Crystals that contain phosphorus: formation energy and volume per atom

Calculations with HSE06, performed in the unnamed code, yield the formation energy and volume per atom of the 6 crystals that contain phosphorus listed below. Unlike the other columns, the mean atomic mass is obtained from the formula and not from calculation.

```
crystal,formation energy (eV/atom),volume per atom (Å³),mean atomic mass (u)
GaIn3Sb2P2 (R3m),-0.254,28.67,90.0
MgSnAsP (R3m),-0.352,26.42,62.2
Na4Ag5P3 (P-1),-0.146,32.86,60.4
Cu3P (ReO3 type),0.079,21.38,55.4
CrMoP2 (P-3m1),-0.381,13.00,52.5
TiGeP2O (Cc),-0.771,20.92,39.7
```

The mean atomic mass and the volume per atom tend to rise together across the table. An exception is GaIn3Sb2P2 compared with Na4Ag5P3. Although GaIn3Sb2P2 has the higher mean atomic mass, 90.0 u against 60.4 u, its volume per atom of 28.67 Å³ is smaller than the 32.86 Å³ of Na4Ag5P3. Of all crystals listed, Na4Ag5P3 has the largest volume per atom (32.86 Å³) and CrMoP2 the smallest (13.00 Å³).